For 11 crystals of space group Ama2 that contain oxygen, we calculated the lattice parameter b and lattice parameter a with PBE in VASP, and the results are collected in the table below.

| crystal | b (Å) | a (Å) |
|---|---|---|
| Ga2PbO4 | 9.53 | 8.72 |
| Al2PbO4 | 9.32 | 8.59 |
| CaMgO2 | 8.38 | 7.08 |
| MgZn2O3 | 8.00 | 5.68 |
| MgCuO2 | 7.92 | 6.47 |
| MgZnO2 | 7.90 | 6.57 |
| MgCoO2 | 7.87 | 6.50 |
| BaTiSnPbO6 | 7.82 | 7.86 |
| La2YNbO7 | 7.56 | 7.75 |
| MgSnO2 | 7.36 | 7.03 |
| CaCO3 | 6.55 | 8.53 |

The lattice parameter b ranges from 6.55 Å for CaCO3 to 9.53 Å for Ga2PbO4. For these crystals, knowing the lattice parameter b gives little indication of the lattice parameter a. Similar lattice parameters b do not guarantee similar lattice parameters a: MgCuO2 and BaTiSnPbO6 have lattice parameters b of 7.92 Å and 7.82 Å but lattice parameters a of 6.47 Å and 7.86 Å. A mean lattice parameter b of 8.89 Å is found for the 3 crystals that contain lead, and one of 7.69 Å for all others.